The band gaps of 11 crystals that contain oxygen were calculated with GPAW 26.7.0 at the PBE level and are collected in the table. Relaxation of the structures had been done with LDA ahead of these runs. The mean atomic mass column is derived from the formula and is not a result of the runs.

| crystal | structure | mean atomic mass (u) | band gap (eV) |
|---|---|---|---|
| Ba2TaBiO6 | Fm-3m | 76.06 | 2.53 |
| ScTlO2 | R-3m | 70.33 | 0.79 |
| Cs2Rb2WSeO6 | P3 | 66.30 | 2.23 |
| TiO2 | P3_121 | 26.62 | 3.56 |
| TiWO5 | I4mm | 44.53 | 0.76 |
| GeO2 | I4/mmm | 34.88 | 2.45 |
| InHO2 | Pmn2_1 | 36.96 | 2.27 |
| TiAlBi2O6 | I4/m | 58.88 | 0.00 |
| Na2O | Pn-3m | 20.66 | 0.72 |
| ZrTi2Pb3O9 | P4/mmm | 63.50 | 1.60 |
| ZnCdO2 | P4/mmm | 52.45 | 0.00 |

Knowing the band gap of a crystal here says little about its mean atomic mass. The band gap hardly separates Cs2Rb2WSeO6 (2.23 eV) from InHO2 (2.27 eV), yet their mean atomic masses are 66.30 u and 36.96 u.